Here are 13 crystals that contain tellurium together with their band gaps. These values are calculated, not measured: the method is MVS, and the program is VASP. All crystal structures were first relaxed with HSE06, and the calculations were then done on those structures. The mean atomic mass is not a result of the calculations. It follows directly from the chemical formula.

| crystal | band gap (eV) | mean atomic mass (u) |
|---|---|---|
| Ag2HgSiTe3O (Cm) | 1.321 | 105.4 |
| GaCdSbTe (R3m) | 1.354 | 107.9 |
| AlAgTe2 (I-42d) | 2.676 | 97.5 |
| AgTeCN (R3m) | 2.513 | 65.4 |
| NaAlTe2 (I-42d) | 3.466 | 76.3 |
| Ag3TeC3S2N3 (Cm) | 3.006 | 49.4 |
| Zn2TeSe (P-4m2) | 2.506 | 84.3 |
| Zn2GaCuTe4 (I-42m) | 1.853 | 96.8 |
| Ag2HgSiTe3Se (Cm) | 1.164 | 113.3 |
| Al2GaCd3Sb3Te3 (Cm) | 2.029 | 100.7 |
| AlCdSbTe (R3m) | 2.318 | 97.2 |
| AlGa2Cd3Sb3Te3 (Cm) | 1.678 | 104.3 |
| AlAuTe2 (I-42d) | 1.897 | 119.8 |

The largest band gap in the table belongs to NaAlTe2 (3.466 eV). The smallest belongs to Ag2HgSiTe3Se (1.164 eV). In most rows, the mean atomic mass is lower when the band gap is larger. This is a tendency rather than a strict rule. An exception appears with AlAuTe2 and Ag2HgSiTe3O. Although AlAuTe2 has the larger band gap (1.897 eV against 1.321 eV), its mean atomic mass of 119.8 u is higher than the 105.4 u of Ag2HgSiTe3O.